The change in volume per atom and distance to the site's neighbours of tin-doped crystals

For 8 tin-doped crystals, the change in volume per atom and distance to the site's neighbours were calculated with PBEsol, using CP2K. The results are collected in the table that follows.

```json
[
  {"crystal": "Ba2SiO4", "crystal structure": "Pnma", "defect": "Sn-doped, cell of 28 atoms", "change in volume (%)": 5.31, "mean distance to neighbours (Å)": 1.964},
  {"crystal": "TiPdGe", "crystal structure": "P-62m", "defect": "Sn-doped, cell of 27 atoms", "change in volume (%)": 2.26, "mean distance to neighbours (Å)": 2.712},
  {"crystal": "AlGaSbP", "crystal structure": "R3m", "defect": "Sn-doped, cell of 28 atoms", "change in volume (%)": 1.62, "mean distance to neighbours (Å)": 2.756},
  {"crystal": "Pt3SiGe", "crystal structure": "Cmcm", "defect": "Sn-doped, cell of 30 atoms", "change in volume (%)": 1.28, "mean distance to neighbours (Å)": 2.702},
  {"crystal": "PtSb2", "crystal structure": "Pa-3", "defect": "Sn-doped, cell of 24 atoms", "change in volume (%)": 0.11, "mean distance to neighbours (Å)": 2.758},
  {"crystal": "AlNi2AuSb2", "crystal structure": "R3m", "defect": "Sn-doped, cell of 24 atoms", "change in volume (%)": -0.10, "mean distance to neighbours (Å)": 2.574},
  {"crystal": "Pb2SeS", "crystal structure": "P4/mmm", "defect": "Sn-doped, cell of 32 atoms", "change in volume (%)": -0.31, "mean distance to neighbours (Å)": 2.997},
  {"crystal": "Pb3O4", "crystal structure": "Pbam", "defect": "Sn-doped, cell of 28 atoms", "change in volume (%)": -1.47, "mean distance to neighbours (Å)": 2.152}
]
```

Within this set, change in volume per atom and distance to the site's neighbours vary without an evident link. Among these crystals, Sn-doped Ba2SiO4 has the largest change in volume per atom, at 5.31 %, and Sn-doped Pb3O4 the smallest, at -1.47 %.